Crystals that contain gallium compared by formation energy and Debye temperature

For 13 crystals that contain gallium, the formation energy and Debye temperature given here were calculated with PBEsol, using the unnamed code.

```
crystal,structure,formation energy (eV/atom),elastic Debye temperature (K)
Al4GaN5,I-4,-1.2770,823
ScAl2GaO6,R3,-2.8883,753
Ga5BP6,Cm,-0.3417,483
GaCd3N,Pm-3m,0.4895,176
Sc2ZnGa,P4/mmm,-0.5395,385
Y2GaInO6,P-6m2,-2.7032,472
NbGaO4,I-4m2,-2.3274,446
AlGaIn2O6,R3,-2.0081,537
Ga7Sb3As4,R3m,-0.1985,285
GaIn3Sb2P2,R3m,-0.1262,246
Al2Ga2Sb3P,Cmm2,-0.1655,297
GaNiCu,P3m1,-0.0578,334
LaAl2GaO6,R3,-2.8067,605
```

Taken as a whole, the data suggest that a higher formation energy is usually accompanied by a lower Debye temperature. An exception is Al4GaN5 compared with Y2GaInO6: its formation energy is higher, −1.2770 eV/atom against −2.7032 eV/atom, yet its Debye temperature, 823 K, is higher than the 472 K of Y2GaInO6. At the upper end of the formation energy values stands GaCd3N, with 0.4895 eV/atom. At the lower end stands ScAl2GaO6, with −2.8883 eV/atom.